**Crystals that contain boron, with calculated net spin moment per atom, mean nearest-neighbour distance and density**

The following values of net spin moment per atom, mean nearest-neighbour distance and density were obtained by calculation for 8 crystals that contain boron. All calculations used PBEsol as implemented in VASP 6.6.1. These results say nothing about whether every crystal listed can be synthesised. Several exist only on paper.

| crystal | net moment per atom (μB) | mean nearest-neighbour distance (Å) | density (g/cm³) |
|---|---|---|---|
| FeNiB2 (P2/c) | 0.1 | 1.9265 | 7.30 |
| MnFeB8 (P2/m) | 0.0 | 1.7624 | 4.63 |
| GdB12 (Fm-3m) | 0.5 | 1.7995 | 4.57 |
| FeCo2NiB2 (Cm) | 0.6 | 2.1016 | 8.29 |
| PrB6 (Pm-3m) | 0.3 | 1.8296 | 4.96 |
| MnCuB8 (C2/m) | 0.0 | 1.7678 | 4.42 |
| LaNdB4C4 (P4/m) | 0.3 | 1.7784 | 5.64 |
| Ba2CoB6O12 (R-3) | 0.1 | 1.5209 | 4.14 |

As a tendency, the crystals whose mean nearest-neighbour distance is larger also show a higher density. GdB12 and MnFeB8 do not follow the tendency. The mean nearest-neighbour distance is 1.7995 Å for GdB12 and 1.7624 Å for MnFeB8, so larger for GdB12, while the density of GdB12 (4.57 g/cm³) is lower than that of MnFeB8 (4.63 g/cm³).